**Crystals of space group R-3m: computed minimum direct gap and minimum optical phonon frequency**

Calculated values of the minimum direct gap and minimum optical phonon frequency are reported for 15 crystals of space group R-3m. All calculations were performed with the unnamed code at the r2SCAN+D3(BJ)-ATM level.

| crystal | minimum direct gap (eV) | min. optical phonon at Γ (cm⁻¹) |
|---|---|---|
| MgCl2 | 6.45 | 161.1 |
| CaCl2 | 6.28 | 169.3 |
| NaYO2 | 5.25 | 141.1 |
| ZnCl2 | 5.10 | 127.7 |
| CdCl2 | 4.37 | 133.5 |
| YAgO2 | 3.52 | 88.6 |
| ScAlN2 | 3.03 | 224.4 |
| YCuO2 | 2.95 | 126.7 |
| CdCN2 | 2.82 | 199.4 |
| AlGaCu2O4 | 2.69 | 62.7 |
| BaSrTe2 | 2.55 | 80.8 |
| Ba2CuO2F | 2.53 | 51.0 |
| ScBN2 | 2.48 | -536.2 |
| LiAg3O2 | 1.18 | 39.8 |
| ZrSn3S8 | 1.07 | 28.3 |

A higher minimum optical phonon frequency is generally accompanied by a larger minimum direct gap, although the trend is not strict. One counterexample is found in CdCN2, whose minimum optical phonon frequency is higher than that of ZnCl2 (199.4 cm⁻¹ against 127.7 cm⁻¹) while its minimum direct gap is smaller (2.82 eV against 5.10 eV). When the crystals are divided according to whether they contain chlorine, mean minimum direct gaps of 5.55 eV (for the 4 that do) and 2.73 eV (for the others) are obtained. The minimum direct gaps range from 1.07 eV for ZrSn3S8 to 6.45 eV for MgCl2. By convention, imaginary phonon frequencies are shown as negative numbers in the table. Any such frequency implies that the structure is not stable in its present form.